# Calculated maximum zone-centre phonon frequency without LO shift and band gap for crystals of three elements

Let's start with the table. It has 13 crystals of three elements, and the maximum zone-centre phonon frequency without LO shift and band gap for each come from calculations with PBEsol+D3(BJ) in GPAW 26.7.0. With PBEsol+D3(BJ), the calculated band gaps usually come out smaller than the measured values.

| crystal | structure | max. phonon at Γ, no LO shift (cm⁻¹) | band gap (eV) |
|---|---|---|---|
| GaAl3N4 | P-4m2 | 828 | 3.2 |
| GaCuO2 | P6_3/mmc | 778 | 0.9 |
| LiAlO2 | R-3m | 730 | 6.5 |
| GaAl3N4 | P-43m | 716 | 3.3 |
| GaIn3N4 | P-43m | 633 | 0.0 |
| Al3AsP2 | P3m1 | 447 | 1.2 |
| GaInP2 | P3m1 | 371 | 0.7 |
| In2AsP | P-4m2 | 311 | 0.2 |
| Zn2TeSe | R3m | 227 | 0.6 |
| Zn4TeSe3 | P-43m | 221 | 1.1 |
| Hg4TeSe3 | P-43m | 174 | 0.0 |
| CdSnSe2 | P4/mmm | 145 | 0.0 |
| CdSnTe2 | P4/mmm | 123 | 0.0 |

If you sort by band gap, you'll see that the maximum zone-centre phonon frequency without LO shift mostly goes up along with it, so a larger band gap tends to come with a higher maximum zone-centre phonon frequency without LO shift. If you compare Zn4TeSe3 with GaIn3N4, it goes against the trend. Zn4TeSe3 has the larger band gap (1.1 eV against 0.0 eV), and still its maximum zone-centre phonon frequency without LO shift (221 cm⁻¹) is lower than that of GaIn3N4 (633 cm⁻¹). For the maximum zone-centre phonon frequency without LO shift, the 3 crystals that contain nitrogen give a mean of 726 cm⁻¹, and all the others a mean of 353 cm⁻¹.